## Crystals of two elements: minimum direct gap, density and mean nearest-neighbour distance

For 17 crystals of two elements, the minimum direct gap, density and mean nearest-neighbour distance were calculated with HSE06+D3 using VASP 6.6.1. The results are collected in the following table. The column for mean atomic mass requires no calculation of the kind described above. It is determined by the formula.

| crystal | minimum direct gap (eV) | density (g/cm³) | mean atomic mass (u) | mean nearest-neighbour distance (Å) |
|---|---|---|---|---|
| H3C5 (P2_1/c) | 3.33 | 1.40 | 8 | 1.1605 |
| CO (Pnma) | 7.70 | 1.06 | 14 | 1.1316 |
| CO2 (Cmce) | 8.76 | 1.61 | 15 | 1.1620 |
| C11F7 (C2/m) | 3.13 | 1.93 | 15 | 1.3247 |
| C5F4 (P2_1/c) | 4.08 | 2.02 | 15 | 1.3407 |
| CS2 (Pbcn) | 4.10 | 1.39 | 25 | 1.5418 |
| SiS (Cmc2_1) | 0.95 | 2.19 | 30 | 2.1438 |
| RuO4 (C2/c) | 3.93 | 3.35 | 33 | 1.6699 |
| ZrS3 (P2_1/m) | 2.04 | 3.69 | 47 | 2.3212 |
| Sb2S3 (P-3m1) | 0.97 | 4.55 | 68 | 2.6876 |
| GeBr3 (R-3) | 3.93 | 3.35 | 78 | 2.2856 |
| InBr3 (C2/m) | 3.95 | 4.50 | 89 | 2.6887 |
| Te2C (P4_2/mnm) | 2.35 | 3.67 | 89 | 1.8960 |
| SnSe2 (CdI2 type) | 1.96 | 5.74 | 92 | 2.6990 |
| In2Se3 (P-3m1) | 1.23 | 5.93 | 93 | 2.6933 |
| GaTe (R-3m) | 1.25 | 5.29 | 99 | 2.5527 |
| HgS (P3_221) | 2.61 | 7.60 | 116 | 2.3661 |

There is a general tendency for the density to be lower in crystals whose minimum direct gap is larger. Comparing HgS with SiS gives a counterexample. The minimum direct gap is larger for HgS (2.61 eV against 0.95 eV), while the density is higher (7.60 g/cm³ against 2.19 g/cm³). The 3 crystals that contain oxygen have a mean minimum direct gap of 6.80 eV, the remaining ones a mean of 2.56 eV. Of the crystals in the table, CO2 has the largest minimum direct gap (8.76 eV) and SiS the smallest (0.95 eV).